Worked example: substitution energy and distance to the site's neighbours of point defects in crystals that contain ruthenium

We begin with a table of 12 point defects in crystals that contain ruthenium, giving the substitution energy and distance to the site's neighbours of each as calculated with PET-OMAD-S in the program UPET 0.3.1.

| crystal | crystal structure | defect | substitution energy (eV) | mean distance to neighbours (Å) |
|---|---|---|---|---|
| TiAl5Ru6 | Cmmm | Cd-doped, cell of 36 atoms | 2.866 | 2.663 |
| TiAlRu2 | Heusler | Pt-doped, cell of 32 atoms | -1.320 | 2.651 |
| NiIr2RuSi8 | Cmmm | Ga-doped, cell of 24 atoms | 2.555 | 2.575 |
| TiVRuC | P-3m1 | Cl-doped, cell of 32 atoms | 1.609 | 2.230 |
| RuBiO3 | R3c | Pb-doped, cell of 30 atoms | 0.020 | 2.573 |
| Al3CoNiRu | P3m1 | Pb-doped, cell of 36 atoms | 3.502 | 2.757 |
| Ti2TaNbRu4 | P4/mmm | Hf-doped, cell of 32 atoms | -0.831 | 2.716 |
| RuSi | P2_13 | Ge-doped, cell of 32 atoms | 0.832 | 2.726 |
| AlRu | CsCl type | Si-doped, cell of 32 atoms | -0.647 | 2.517 |
| NbAlRu2 | Heusler | Sn-doped, cell of 32 atoms | 1.350 | 2.703 |
| YAlRu3Si | P-6m2 | Lu-doped, cell of 36 atoms | 0.395 | 3.285 |
| LaRu3B2 | P6/mmm | C-doped, cell of 36 atoms | 0.881 | 2.146 |

Looking down the substitution energy column, the values run from -1.320 eV for Pt-doped TiAlRu2 up to 3.502 eV for Pb-doped Al3CoNiRu. The distance to the site's neighbours does not follow the substitution energy in any obvious way here.